Listed below are 6 point defects in crystals that contain hafnium with their density of states near the Fermi level and maximum atomic spin moment, all calculated in VASP with PBEsol.

```
crystal	crystal structure	defect	DOS within 0.4 eV of the Fermi level (states/eV per atom)	max. spin moment of an atom (μB)
Hf2CrCN2	P3m1	Hf vacancy (next to 3 C and 3 N), cell of 23 atoms	0.365	2.2
HfCoNiSi2	I-4m2	Ni vacancy, cell of 24 atoms	0.598	0.0
HfCo	CsCl type	W-doped, cell of 32 atoms	0.985	0.8
HfCo2	cubic Laves	Co-on-Hf antisite, cell of 24 atoms	1.350	1.0
ZrHfFe4	P-6m2	Hf vacancy, cell of 35 atoms	1.039	1.7
HfTiV2O8	Pm	12.5% Cl	0.248	1.6
```

The density of states near the Fermi level and the maximum atomic spin moment vary here without a clear connection. Crystals that contain cobalt, 3 in number, average 0.978 states/eV per atom in density of states near the Fermi level. The remaining ones average 0.551 states/eV per atom. The Co-on-Hf antisite in HfCo2 has the highest density of states near the Fermi level in the table (1.350 states/eV per atom). The lowest belongs to HfTiV2O8 with 12.5% Cl (0.248 states/eV per atom).